Point defects in crystals that contain indium: outward shift of the neighbours, maximum gap near the Fermi level and maximum shift of a host atom

Here are outward shift of the neighbours, maximum gap near the Fermi level and maximum shift of a host atom for 15 point defects in crystals that contain indium. The calculations used r2SCAN and were carried out in the unnamed plane-wave code.

```
crystal,crystal structure,defect,mean outward shift of neighbours (Å),max. gap near the Fermi level (eV),max. shift of a host atom (Å)
In5AgSe4S4,P-42m,"S-on-Se antisite, cell of 28 atoms",-0.043,0.65,0.080
Sc3InN4,Pmm2,"In-on-Sc antisite (site 2 of 3), cell of 32 atoms",0.046,1.78,0.093
In4SeS5,C2,"S-on-Se antisite, cell of 40 atoms",-0.067,0.76,0.102
Ga3InS6,R3,"In-on-Ga antisite (site 3 of 3), cell of 30 atoms",0.105,1.06,0.128
AlIn3P4,P-43m,"Al-on-In antisite, cell of 32 atoms",-0.145,1.72,0.145
AlGa2In3N6,Cm,"Ga-on-In antisite (site 2 of 3), cell of 36 atoms",-0.154,1.10,0.169
Al2GaInO6,R3,"In-on-Al antisite (site 1 of 2), cell of 40 atoms",0.163,3.79,0.195
Sc5In2N7,C2/m,"N vacancy (next to 1 In and 5 Sc), cell of 41 atoms",0.060,0.75,0.204
GaInSe2,–,"In-on-Ga antisite, sheet, cell of 48 atoms",0.161,1.99,0.210
In4SbAsP2,Pmm2,"P-on-In antisite (next to 1 As, 2 P and 1 Sb), cell of 32 atoms",-0.112,0.40,0.219
AlGaIn2N4,I-4,"N vacancy, cell of 31 atoms",0.010,1.72,0.226
AlGaInN3,Cm,"Al vacancy (site 1 of 2), cell of 23 atoms",0.291,0.21,0.378
AlIn2As3,P3m1,"Al vacancy, cell of 23 atoms",-0.108,0.63,0.426
YScInN3,I4mm,"N vacancy (next to 1 In, 4 Sc and 1 Y), cell of 29 atoms",0.057,0.91,0.455
Ga4In2SeS5,–,"Ga vacancy (site 3 of 4), sheet, cell of 35 atoms",-0.665,1.47,1.167
```

In this table, maximum shift of a host atom and maximum gap near the Fermi level show no clear relation. The maximum shift of a host atom ranges from 0.080 Å for the S-on-Se antisite in In5AgSe4S4 to 1.167 Å for the Ga vacancy in Ga4In2SeS5.